Crystals that contain zirconium: calculated volume per atom, density of states near the Fermi level and formation energy

What follows is a table of 16 crystals that contain zirconium together with their volume per atom, density of states near the Fermi level and formation energy, each value calculated with LDA in SIESTA.

\begin{tabular}{lrrrr}
\hline
crystal & structure & volume per atom (Å³) & DOS within 0.2 eV of the Fermi level (states/eV per atom) & formation energy (eV/atom) \\
\hline
ZrHfN2 & P4/mmm & 11.40 & 0.29 & -2.4093 \\
ZrTi2CoSi4 & Pmm2 & 14.24 & 0.56 & -0.5501 \\
ZrTiWC & P-6m2 & 14.27 & 0.80 & -0.2463 \\
Zr3CN & R3c & 14.36 & 0.75 & -1.3426 \\
ZrNbC & P2/m & 14.92 & 0.66 & -0.5904 \\
ZrTiSi2 & Cmmm & 15.58 & 0.53 & -0.6106 \\
ZrTiSi2 & Pmn2\_1 & 15.64 & 0.29 & -0.9394 \\
ZrTa3Si4 & Pmm2 & 15.70 & 0.43 & -0.3724 \\
Zr2TiWSi4 & Pmm2 & 15.92 & 0.44 & -0.4801 \\
Zr2AlSi2 & Immm & 16.57 & 0.43 & -0.8370 \\
Zr3O & P6\_322 & 17.07 & 0.69 & -1.6552 \\
ZrZn4As2P2 & P4/mmm & 18.60 & 0.17 & -0.2505 \\
ZrTaS4 & P-6m2 & 19.40 & 0.45 & -1.4402 \\
Zr3Sn & Pm-3n & 21.16 & 1.38 & -0.4298 \\
ZrTeSe & P3m1 & 26.29 & 0.24 & -1.1639 \\
ZrSnTe4 & P2/m & 29.71 & 0.48 & -0.4721 \\
\hline
\end{tabular}

Among all entries, ZrSnTe4 shows the largest volume per atom and ZrHfN2 the smallest volume per atom, with values of 29.71 Å³ and 11.40 Å³ respectively. No clear connection between the density of states near the Fermi level and the volume per atom can be seen in these results. The calculations say nothing about whether each of these crystals can be made, and a number of them exist only on paper.